# Work function and density of states near the Fermi level of films with (100) faces

For 18 films with (100) faces, work function and density of states near the Fermi level were calculated with vdW-DF-C09, using SIESTA 5.4.2. The structures used here are PBE relaxations.

```
crystal,crystal structure,film,work function (eV),DOS within 0.2 eV of the Fermi level (states/eV per atom)
GaNi2Bi(100),Pmn2_1,8.1 Å,4.28,0.688
Co2Cu4Ag(100),C2/m,15.8 Å,4.57,0.786
CoNiSi2(100),Pmn2_1,4.8 Å,4.69,0.613
TaNbN2(100),Imm2,8.9 Å,3.99,0.537
NbPd2MoSi2(100),Pmn2_1,7.4 Å,4.38,0.728
Al4CuRu(100),I422,6.0 Å,4.18,0.657
NiIrSi2(100),Pmn2_1,5.2 Å,4.77,0.435
TiSi(100),Pnma,13.1 Å,2.84,0.529
MgMnGe(100),P4/nmm,7.8 Å,4.03,0.710
Ti2Si3Ge(100),C2,6.4 Å,4.17,0.643
ZrHfSi4(100),Pmma,3.7 Å,4.14,0.589
LaCoSi(100),P4/nmm,6.1 Å,2.65,0.930
RuWN(100),P4/nmm,4.2 Å,4.48,0.709
LiFeAs(100),P4/nmm,7.6 Å,4.03,0.726
SrCoAgAs2(100),P4/nmm,4.4 Å,3.04,0.709
NiSi(100),Pnma,5.2 Å,4.88,0.709
Co6Pd(100),C2/m,4.2 Å,4.39,1.095
Ta4NbC5(100),C2/m,4.6 Å,4.26,0.453
```

Here the density of states near the Fermi level says little about the work function. With almost equal density of states near the Fermi level (0.710 states/eV per atom and 0.709 states/eV per atom), MgMnGe(100) and SrCoAgAs2(100) still differ in work function, at 4.03 eV and 3.04 eV. The highest density of states near the Fermi level belongs to Co6Pd(100) (1.095 states/eV per atom), the lowest to NiIrSi2(100) (0.435 states/eV per atom).